Here we look at 15 films that contain titanium. For each of them the table gives the mean nearest-neighbour distance and surface energy, calculated with SevenNet-l3i5 in SevenNet.

```
crystal         crystal structure    film  mean nearest-neighbour distance (Å)  surface energy (J/m²)
TiO2(010)                    Pnma   7.5 Å                                1.823                   0.36
KLaTi2O6(100)               I-42m  11.1 Å                                2.003                   0.72
TiTaO4(010)                  Cmmm   3.4 Å                                1.973                   0.78
TiZn(110)               CsCl type  13.2 Å                                2.754                   1.31
TiPtGe(110)          half-Heusler   4.2 Å                                2.533                   1.40
ZrTiSi3Ge(100)                 C2   8.7 Å                                2.608                   1.41
TiNbRu2(110)              Heusler   8.9 Å                                2.618                   1.56
TiAlCu2(110)              Heusler   6.3 Å                                2.545                   1.58
TiNiGe(001)                  Pnma   3.5 Å                                2.463                   1.61
TiTaRu2(110)              Heusler   6.6 Å                                2.613                   1.74
TiNi3(0001)              P6_3/mmc  18.5 Å                                2.487                   1.75
TiCu(100)                  P4/nmm   6.2 Å                                2.552                   1.86
Ti2NO(11-20)                 R-3m   4.5 Å                                1.977                   1.93
ZrTi4N5(001)                 Immm  22.7 Å                                2.099                   2.54
TiW6(110)                    C2/m   4.3 Å                                2.602                   4.15
```

The surface energy ranges from 0.36 J/m² for TiO2(010) to 4.15 J/m² for TiW6(110). For these crystals the surface energy does not follow the mean nearest-neighbour distance in any clear way.